I ran rev-vdW-DF2 calculations in CP2K for 12 point defects in crystals that contain tantalum, and the table gives the resulting density of states near the Fermi level, distance to the site's neighbours and change in volume per atom.

| crystal | crystal structure | defect | DOS within 0.4 eV of the Fermi level (states/eV per atom) | mean distance to neighbours (Å) | change in volume (%) |
|---|---|---|---|---|---|
| TaTeSe | P-6m2 | Bi-doped, cell of 24 atoms | 0.669 | 3.0753 | 2.31 |
| TaWTe4 | P-6m2 | Ga-doped, cell of 24 atoms | 0.670 | 2.8629 | 1.34 |
| TaWS4 | P-3m1 | 12.5% As | 0.335 | 2.8054 | 0.65 |
| TaWTe2Se2 | P3m1 | 12.5% I | 0.496 | 2.8026 | −1.05 |
| TaMoS4 | P-6m2 | As-doped, cell of 24 atoms | 0.365 | 2.6477 | 0.74 |
| ZrTaSe4 | C2/c | 25% Al | 0.374 | 2.5887 | −0.47 |
| TaSe2 | R3m | 25% P | 0.429 | 2.4636 | −3.93 |
| TaMo3S8 | Pmm2 | P-doped, cell of 24 atoms | 0.300 | 2.4583 | −0.12 |
| TaVN2 | P-6 | 16.7% Sb | 0.262 | 2.3970 | 3.97 |
| Hf2Ta3C5 | R-3m | 6.67% O | 0.251 | 2.3636 | 0.20 |
| HfTaC2 | R-3m | W-doped, cell of 28 atoms | 0.279 | 2.2267 | −0.57 |
| TaNb3N4 | P-6m2 | W-doped, cell of 32 atoms | 0.090 | 2.1925 | −0.42 |

In terms of distance to the site's neighbours, Bi-doped TaTeSe was at the top with 3.0753 Å and W-doped TaNb3N4 at the bottom with 2.1925 Å. Crystals with a larger distance to the site's neighbours mostly had a higher density of states near the Fermi level as well.

One exception was TaWS4 with 12.5% As: its distance to the site's neighbours was larger than that of TaSe2 with 25% P (2.8054 Å against 2.4636 Å), yet its density of states near the Fermi level was lower (0.335 states/eV per atom against 0.429 states/eV per atom). For the 3 crystals that contain tellurium, the distance to the site's neighbours averaged 2.9136 Å, compared with 2.4604 Å for the remaining ones.